# Calculated minimum optical phonon frequency, bulk modulus and elastic constant C44 for crystals of space group P4mm

Computed values of the minimum optical phonon frequency, bulk modulus and elastic constant C44 are given for 11 crystals of space group P4mm. We used PBE within VASP.

```json
[
  {"crystal": "ScAl2GaN4", "min. optical phonon at Γ (cm⁻¹)": 142, "bulk modulus (GPa)": 212.97, "C44 (GPa)": 205.2},
  {"crystal": "WMoSi2Ge2", "min. optical phonon at Γ (cm⁻¹)": 131, "bulk modulus (GPa)": 187.50, "C44 (GPa)": 167.8},
  {"crystal": "Hf2Si2PCl", "min. optical phonon at Γ (cm⁻¹)": 92, "bulk modulus (GPa)": 115.76, "C44 (GPa)": 80.4},
  {"crystal": "AlNiAgPt", "min. optical phonon at Γ (cm⁻¹)": 99, "bulk modulus (GPa)": 146.00, "C44 (GPa)": 79.3},
  {"crystal": "AlCoAgPt", "min. optical phonon at Γ (cm⁻¹)": 89, "bulk modulus (GPa)": 131.37, "C44 (GPa)": 75.7},
  {"crystal": "AlAgPtIr", "min. optical phonon at Γ (cm⁻¹)": 71, "bulk modulus (GPa)": 162.34, "C44 (GPa)": 65.4},
  {"crystal": "SrHfSb2Te2", "min. optical phonon at Γ (cm⁻¹)": 48, "bulk modulus (GPa)": 52.46, "C44 (GPa)": 20.8},
  {"crystal": "Pb2BrClF2", "min. optical phonon at Γ (cm⁻¹)": 28, "bulk modulus (GPa)": 35.14, "C44 (GPa)": 14.0},
  {"crystal": "K2Mg2BiSb", "min. optical phonon at Γ (cm⁻¹)": 63, "bulk modulus (GPa)": 21.11, "C44 (GPa)": 10.8},
  {"crystal": "Cs2Mg2BiSb", "min. optical phonon at Γ (cm⁻¹)": 47, "bulk modulus (GPa)": 14.79, "C44 (GPa)": 7.5},
  {"crystal": "CsRbClF", "min. optical phonon at Γ (cm⁻¹)": 29, "bulk modulus (GPa)": 13.47, "C44 (GPa)": 3.4}
]
```

A higher elastic constant C44 usually goes with a higher bulk modulus in this set. The trend does not hold for Hf2Si2PCl and AlAgPtIr. Hf2Si2PCl has an elastic constant C44 of 80.4 GPa, which is higher than the 65.4 GPa of AlAgPtIr. Its bulk modulus of 115.76 GPa is still lower than the 162.34 GPa of AlAgPtIr.